# Calculated mean nearest-neighbour distance and surface energy for films that contain copper

Using VASP with PBE, I calculated the mean nearest-neighbour distance and surface energy of 11 films that contain copper, as listed below.

```
crystal         crystal structure    film  mean nearest-neighbour distance (Å)  surface energy (J/m²)
LaCuSbO(100)               P4/nmm   4.1 Å                                2.397                  0.587
CuAuSn(001)                I4/mmm  19.2 Å                                2.743                  0.609
CuAsS(001)                   Pnma  10.9 Å                                2.243                  0.886
InCuAu(001)                  Cmcm   4.5 Å                                2.725                  0.716
ZnNiCuPt(110)                Pmm2   4.3 Å                                2.564                  1.315
NiCu3(110)                   Pmmm   6.2 Å                                2.503                  1.438
BaSrCuO3(100)                C2/m  19.5 Å                                2.195                  0.415
Cu2Pt(100)                   C2/m  15.8 Å                                2.581                  1.750
K2CuAs(010)                  Cmcm  11.4 Å                                2.797                  0.577
AlCuNCl(11-20)               P3m1   8.1 Å                                1.983                  0.756
NiCu2Pt(010)                 C2/m   4.0 Å                                2.500                  1.919
```

K2CuAs(010) had the largest mean nearest-neighbour distance in the table (2.797 Å), and AlCuNCl(11-20) had the smallest mean nearest-neighbour distance (1.983 Å). The mean nearest-neighbour distance did not follow the surface energy in any clear way here.